Table of volume per atom and density for crystals that contain zirconium

We computed the volume per atom and density of 16 crystals that contain zirconium at the PBEsol level in VASP, and the table gathers the values. The mean atomic mass is not produced by the calculations but is fixed by the formula.

\begin{tabular}{lrrr}
\hline
crystal & mean atomic mass (u) & volume per atom (Å³) & density (g/cm³) \\
\hline
ZrHfV2Re2 (Pmma) & 124.0 & 16.356 & 12.6 \\
ZrHf (CsCl type) & 134.9 & 21.496 & 10.4 \\
ZrAlWC (P-3m1) & 78.5 & 14.787 & 8.8 \\
Zr2CoCuSn2 (P3m1) & 90.4 & 18.144 & 8.3 \\
ZrNb4C2N3 (P-6m2) & 52.9 & 11.200 & 7.8 \\
ZrHfW2N4O4 (Cm) & 63.1 & 13.758 & 7.6 \\
Zr2HfGeO8 (I-4) & 46.8 & 10.791 & 7.2 \\
ZrV4N5 (R-3m) & 36.5 & 9.105 & 6.7 \\
ZrGe2SnO6 (Fm-3m) & 45.1 & 13.269 & 5.6 \\
ZrHfSi2O8 (Amm2) & 37.8 & 11.132 & 5.6 \\
ZrSiGe2O8 (Cmm2) & 32.7 & 9.862 & 5.5 \\
Zr3TiH8 (I4/mmm) & 27.5 & 8.462 & 5.4 \\
ZrSnO4 (I-4m2) & 45.7 & 14.112 & 5.4 \\
ZrSiO4 (P2\_12\_12) & 30.6 & 10.013 & 5.1 \\
ZrV3Si8 (C222) & 39.1 & 13.431 & 4.8 \\
KCaZrNbO6 (F-43m) & 35.9 & 13.240 & 4.5 \\
\hline
\end{tabular}

Looking at the density, the largest value belongs to ZrHfV2Re2 (12.6 g/cm³) and the smallest to KCaZrNbO6 (4.5 g/cm³). Crystals with a higher mean atomic mass mostly show a higher density too, although not every pair need follow this. One departure concerns ZrSnO4 and ZrV4N5. With 45.7 u, ZrSnO4 has a higher mean atomic mass than ZrV4N5 with 36.5 u, but its density is lower: 5.4 g/cm³ compared with 6.7 g/cm³. ZrSnO4 has heavier atoms than ZrV4N5, yet it is less dense. The reason is the volume per atom, which is 14.112 Å³ for ZrSnO4 and 9.105 Å³ for ZrV4N5. The tendency also fails for ZrV3Si8 compared with ZrSiGe2O8. The mean atomic mass of ZrV3Si8 is higher (39.1 u against 32.7 u), and yet its density is lower than that of ZrSiGe2O8 (4.8 g/cm³ against 5.5 g/cm³). The lower density of ZrV3Si8 comes from its larger volume per atom. It has 13.431 Å³, compared with 9.862 Å³ for ZrSiGe2O8, and this outweighs its heavier atoms.